The electron affinity, mean nearest-neighbour distance, ionisation energy and minimum direct gap of 12 sheets that contain chlorine are tabulated below. I obtained them from calculations with r2SCAN, carried out in the unnamed plane-wave code.

```
crystal  electron affinity (eV)  mean nearest-neighbour distance (Å)  ionisation energy (eV)  minimum direct gap (eV)
AlClO                     1.383                                2.008                   8.238                    7.143
AlCl3                     1.998                                2.327                   8.308                    6.309
GaCl3                     3.781                                2.373                   8.329                    4.565
NaNbCl6                   5.393                                2.417                   8.016                    2.622
InCl3                     3.988                                2.537                   8.571                    4.614
MgCdCl4                   3.355                                2.542                   8.315                    4.988
BiTeCl                    4.133                                2.702                   6.304                    2.274
InClO                     4.715                                2.269                   8.082                    3.632
LiNbCl6                   5.327                                2.376                   7.860                    2.533
GaTeCl                    4.161                                2.327                   6.884                    2.891
RbNbCl6                   5.502                                2.506                   8.001                    2.498
ScTeCl                    4.901                                2.450                   7.253                    2.431
```

The minimum direct gap ranges from 2.274 eV for BiTeCl to 7.143 eV for AlClO. I see a tendency for the electron affinity to run against the minimum direct gap: where the minimum direct gap is larger, the electron affinity is mostly smaller. I find that NaNbCl6 and BiTeCl break the tendency. NaNbCl6 has the larger minimum direct gap (2.622 eV to 2.274 eV), while its electron affinity, 5.393 eV, is larger than that of BiTeCl, 4.133 eV. Crystals that contain tellurium (3 of them) average 2.532 eV in minimum direct gap, while the remaining ones average 4.323 eV.